**Crystals that contain boron: calculated density, volume per atom and formation energy**

Calculations with LDA in VASP 6.6.1 yielded the density, volume per atom and formation energy of 13 crystals that contain boron, which are listed below. Unlike the other columns, the mean atomic mass is determined by the formula alone and is not a result of the calculations. It should be kept in mind that not all of these crystals are necessarily synthesisable. The calculations do not address this, and some of the structures are purely hypothetical.

```
crystal,structure,density (g/cm³),volume per atom (Å³),formation energy (eV/atom),mean atomic mass (u)
SiB4,R-3m,2.654,8.9,0.245,14.3
Al4B4As3PN4,P-6m2,3.278,14.7,-0.364,28.9
CsZnBP2O8,P-1,3.738,13.6,-2.576,30.7
GaBP2,R3m,3.857,15.3,-0.172,35.6
Al3B5As8,Cm,4.499,16.9,0.063,45.9
Al2Ga3BN6,Cm,5.010,9.9,-1.077,29.8
LaB4,P4/mbm,5.616,10.8,-0.589,36.4
Ga4B2Sb3As3,P3m1,5.629,21.9,0.203,74.2
B3SbAs2,Imm2,5.720,14.7,0.142,50.7
InB3Sb4,R3m,6.262,21.0,0.414,79.3
In2BBi2P,I-4m2,7.072,27.0,0.363,114.9
Pd2BC2,I4/mmm,8.261,10.0,0.843,49.5
LuNiBC,P4/nmm,9.790,10.9,-0.608,64.1
```

Crystals with a higher density tend to have a higher mean atomic mass as well. One departure from the trend involves Pd2BC2 and Ga4B2Sb3As3: Pd2BC2 has the higher density of the two (8.261 g/cm³ versus 5.629 g/cm³) but the lower mean atomic mass (49.5 u versus 74.2 u). Each atom of Ga4B2Sb3As3 occupies more volume than in Pd2BC2 (21.9 Å³ against 10.0 Å³). This is the whole reason why Ga4B2Sb3As3 is the less dense of the two despite its heavier atoms, since density is the mean atomic mass divided by the volume per atom. Of all entries, LuNiBC shows the highest density, 9.790 g/cm³, and SiB4 the lowest, 2.654 g/cm³.